# Mean nearest-neighbour distance and density of states near the Fermi level for a set of crystals that contain titanium

This table gives the mean nearest-neighbour distance and density of states near the Fermi level for 11 crystals that contain titanium. The values come from calculations with HSE06, done in the unnamed plane-wave code. Unlike the other columns, the mean atomic mass comes from the formula alone.

| crystal | mean nearest-neighbour distance (Å) | mean atomic mass (u) | DOS within 0.2 eV of the Fermi level (states/eV per atom) |
|---|---|---|---|
| Ti5C2N3 (P-6m2) | 2.1462 | 30.5 | 0.4 |
| TiNbSi3Ge (C2) | 2.5484 | 49.6 | 0.2 |
| Ti3Al2W (P4/mmm) | 2.7375 | 63.6 | 0.4 |
| Ti2GeC (P6_3/mmc) | 2.2623 | 45.1 | 0.3 |
| Ti2AlC (P6_3/mmc) | 2.2884 | 33.7 | 0.2 |
| ZrTiSi3Ge (C2) | 2.6084 | 49.3 | 0.3 |
| Ti2AlN (R-3m) | 2.2592 | 34.2 | 0.3 |
| Ti2TaSi4Ge2 (C222) | 2.5588 | 59.4 | 0.2 |
| Ti2VSi2 (P4/mbm) | 2.4416 | 40.6 | 0.4 |
| TiNi3 (Cu3Au type) | 2.5214 | 56.0 | 0.3 |
| Ti2VMoN2 (Imm2) | 1.9782 | 45.1 | 0.4 |

Most crystals with a higher mean atomic mass also have a larger mean nearest-neighbour distance. The rule is not strict. Compare Ti2VMoN2 with Ti2AlC. The mean atomic mass is higher for Ti2VMoN2 (45.1 u) than for Ti2AlC (33.7 u). Still, the mean nearest-neighbour distance of Ti2VMoN2 is smaller, at 1.9782 Å against 2.2884 Å. The mean nearest-neighbour distance of Ti3Al2W is 2.7375 Å, the largest in the table. The mean nearest-neighbour distance of Ti2VMoN2 is 1.9782 Å, the smallest.